# Crystals that contain nitrogen: minimum optical phonon frequency, formation energy, maximum zone-centre phonon frequency without LO shift and mean nearest-neighbour distance

Below are 10 crystals that contain nitrogen. For each one, the table shows the minimum optical phonon frequency, formation energy, maximum zone-centre phonon frequency without LO shift and mean nearest-neighbour distance that come out of our PBEsol calculations in the unnamed code.

<table>
<tr><th>crystal</th><th>structure</th><th>min. optical phonon at Γ (cm⁻¹)</th><th>formation energy (eV/atom)</th><th>max. phonon at Γ, no LO shift (cm⁻¹)</th><th>mean nearest-neighbour distance (Å)</th></tr>
<tr><td>Zr5HfN6</td><td>C2/m</td><td>125</td><td>-1.93</td><td>520.92</td><td>2.260</td></tr>
<tr><td>Y3Sc4N7</td><td>C2/m</td><td>143</td><td>-1.92</td><td>609.30</td><td>2.254</td></tr>
<tr><td>YScInN3</td><td>I4mm</td><td>97</td><td>-1.19</td><td>577.29</td><td>2.252</td></tr>
<tr><td>Hf2NbN</td><td>Cmmm</td><td>117</td><td>-0.84</td><td>662.34</td><td>2.182</td></tr>
<tr><td>Hf2TiVN4</td><td>I4/mmm</td><td>131</td><td>-1.65</td><td>641.94</td><td>2.169</td></tr>
<tr><td>WMo5N6</td><td>C2/m</td><td>120</td><td>-0.57</td><td>633.18</td><td>2.153</td></tr>
<tr><td>TiMo3N4</td><td>P-6m2</td><td>132</td><td>-0.88</td><td>637.25</td><td>2.130</td></tr>
<tr><td>Ta2MoCN2</td><td>Amm2</td><td>182</td><td>-0.87</td><td>765.93</td><td>2.052</td></tr>
<tr><td>RuWN2</td><td>P3m1</td><td>86</td><td>0.06</td><td>729.96</td><td>2.004</td></tr>
<tr><td>TaVN2</td><td>P-6</td><td>133</td><td>-1.26</td><td>736.62</td><td>1.973</td></tr>
</table>

The table shows a clear tendency. Crystals whose mean nearest-neighbour distance is larger mostly have a maximum zone-centre phonon frequency without LO shift that is lower. Hf2NbN breaks this: its mean nearest-neighbour distance is 2.182 Å against 2.153 Å for WMo5N6, so it has the larger mean nearest-neighbour distance, yet its maximum zone-centre phonon frequency without LO shift of 662.34 cm⁻¹ is higher than the 633.18 cm⁻¹ of WMo5N6. The mean nearest-neighbour distance runs from 1.973 Å for TaVN2 up to 2.260 Å for Zr5HfN6. We cannot tell from calculations of this kind whether each crystal here can actually be made, and some are known only on paper.